### Calculated volume per atom, density and formation energy for crystals that contain nitrogen

Calculations with PBEsol in VASP supplied the volume per atom, density and formation energy shown for the 11 crystals that contain nitrogen in this table.

| crystal | structure | volume per atom (Å³) | density (g/cm³) | formation energy (eV/atom) |
|---|---|---|---|---|
| TaW3C2N2 | Pmm2 | 10.33 | 15.76 | -0.58 |
| ScTaN2 | P6_3/mmc | 10.58 | 9.96 | -1.86 |
| TaNb2CrN4 | R-3m | 10.00 | 9.86 | -1.01 |
| TaNb4VC2N4 | Cm | 10.49 | 9.02 | -0.99 |
| Nb3Mo3CN5 | P4mm | 10.23 | 8.77 | -0.75 |
| GaIn2N3 | I-4m2 | 14.03 | 6.74 | -0.18 |
| In2BN3 | P3m1 | 12.24 | 6.38 | 0.13 |
| Y3Al3Ga2N8 | Cm | 10.95 | 5.68 | -1.07 |
| YAlGaN3 | P1 | 12.72 | 4.95 | -1.23 |
| Al3GaPN3 | P1 | 12.66 | 3.67 | -0.90 |
| Zn4PC4N7 | P1 | 14.09 | 3.23 | -0.01 |

There is a broad tendency for the density to move opposite to the volume per atom, so that a larger volume per atom mostly comes with a lower density. Compare ScTaN2 with Nb3Mo3CN5. The former has the larger volume per atom, 10.58 Å³ against 10.23 Å³, but its density is higher, 9.96 g/cm³ against 8.77 g/cm³. The greater density of ScTaN2 follows from its atoms being heavier on average than those of Nb3Mo3CN5, at 63.5 u against 54.1 u, which outweighs the extra room they occupy. With a volume per atom of 10.33 Å³ for TaW3C2N2 and 10.23 Å³ for Nb3Mo3CN5, the two are close in this respect, whereas the density is 15.76 g/cm³ for TaW3C2N2 and 8.77 g/cm³ for Nb3Mo3CN5. Taking only the 4 crystals that contain tantalum, the density averages 11.15 g/cm³, whereas the others average 5.63 g/cm³.